## Calculated Fermi velocity and density of states near the Fermi level for crystals that contain carbon

With PBE+SOC in GPAW, we calculate the Fermi velocity and density of states near the Fermi level of 6 crystals that contain carbon and list them below. PBE supplies the relaxed structures on which these calculations rest. The formula fixes the mean atomic mass, so no calculation enters it.

| crystal | structure | mean Fermi velocity (×10⁵ m/s) | DOS within 0.2 eV of the Fermi level (states/eV per atom) | mean atomic mass (u) |
|---|---|---|---|---|
| MoC | WC type | 5.428 | 0.221 | 54.0 |
| HfWC2 | R-3m | 5.898 | 0.289 | 96.6 |
| HfTaC2 | R-3m | 7.105 | 0.293 | 95.9 |
| Nb2SiC | P4/mmm | 5.620 | 0.529 | 56.5 |
| VMoC2 | P4/mmm | 5.195 | 0.576 | 42.7 |
| TiNbC | P3m1 | 2.498 | 1.017 | 50.9 |

- The Fermi velocity and the mean atomic mass mostly go up together in this table.
- The tendency fails for HfTaC2 against HfWC2: the Fermi velocity of HfTaC2 is higher (7.105 ×10⁵ m/s versus 5.898 ×10⁵ m/s), and still its mean atomic mass is lower (95.9 u versus 96.6 u).
- We find the highest Fermi velocity for HfTaC2, at 7.105 ×10⁵ m/s, and the lowest Fermi velocity for TiNbC, at 2.498 ×10⁵ m/s.